We calculated the Debye temperature, density, mean nearest-neighbour distance and longitudinal speed of sound of 9 crystals of space group Pm using MACE-MPA-0 as implemented in MACE 0.3.16. The table below collects the values.

| crystal | elastic Debye temperature (K) | density (g/cm³) | mean nearest-neighbour distance (Å) | longitudinal speed of sound (km/s) |
|---|---|---|---|---|
| Pd4Si3Ge | 353.9 | 8.01 | 2.4716 | 5.090 |
| Ta4NbCr3C4 | 410.3 | 11.34 | 2.0545 | 5.562 |
| Al2In2SbAs2P | 267.2 | 4.55 | 2.4999 | 4.590 |
| ZrSi3Ge2N8 | 452.9 | 4.19 | 1.7900 | 7.288 |
| Ca4Zr3HfS12 | 306.1 | 3.76 | 2.5875 | 4.761 |
| Mn2Fe2CoNiPt2 | 339.8 | 11.65 | 2.5290 | 4.433 |
| Hf3Ge3N8 | 316.8 | 7.15 | 1.9207 | 4.389 |
| MnFe4Ni3Pt2 | 389.3 | 10.99 | 2.5391 | 5.150 |
| Pt4SiGe3 | 254.0 | 13.02 | 2.4849 | 4.107 |

At one end of the range was ZrSi3Ge2N8, with a longitudinal speed of sound of 7.288 km/s. At the other was Pt4SiGe3, with 4.107 km/s. The longitudinal speed of sound and the Debye temperature tended to go up together in this table. The tendency did not hold for Al2In2SbAs2P and Hf3Ge3N8. Although Al2In2SbAs2P had the higher longitudinal speed of sound, 4.590 km/s against 4.389 km/s, its Debye temperature was lower (267.2 K against 316.8 K). A similar departure appeared when Ca4Zr3HfS12 was set beside Mn2Fe2CoNiPt2. Although the longitudinal speed of sound of Ca4Zr3HfS12 was higher, at 4.761 km/s to 4.433 km/s, its Debye temperature was lower, at 306.1 K against 339.8 K.